Calculated volume per atom and density of crystals that contain oxygen

Calculations with PBEsol in VASP give the volume per atom and density of the 10 crystals that contain oxygen shown in the table. Mean atomic mass is fixed by the formula and needs no calculation.

\begin{tabular}{lrrrr}
\hline
crystal & structure & volume per atom (Å³) & density (g/cm³) & mean atomic mass (u) \\
\hline
LiH3O2 & Imm2 & 7.04 & 1.6 & 7 \\
CO2 & fluorite & 7.22 & 3.4 & 15 \\
SiO2 & rutile & 7.86 & 4.2 & 20 \\
Cu2O3 & P4/mmm & 11.12 & 5.2 & 35 \\
RhO2 & fluorite & 9.48 & 7.9 & 45 \\
Zn2O & Pn-3m & 15.33 & 5.3 & 49 \\
Ba2TiO4 & P4/mmm & 20.99 & 4.4 & 55 \\
La2O3 & P321 & 22.33 & 4.8 & 65 \\
HfO2 & P2\_1/c & 11.27 & 10.3 & 70 \\
PbO & P6\_3/mmc & 20.38 & 9.1 & 112 \\
\hline
\end{tabular}

The density ranges from 1.6 g/cm³ for LiH3O2 to 10.3 g/cm³ for HfO2. Crystals with a higher density generally have a higher mean atomic mass. RhO2 departs from this: its density is higher than that of La2O3 (7.9 g/cm³ against 4.8 g/cm³), yet its mean atomic mass is lower (45 u against 65 u). That La2O3 is less dense than RhO2 while having heavier atoms follows from its volume per atom, 22.33 Å³ against 9.48 Å³.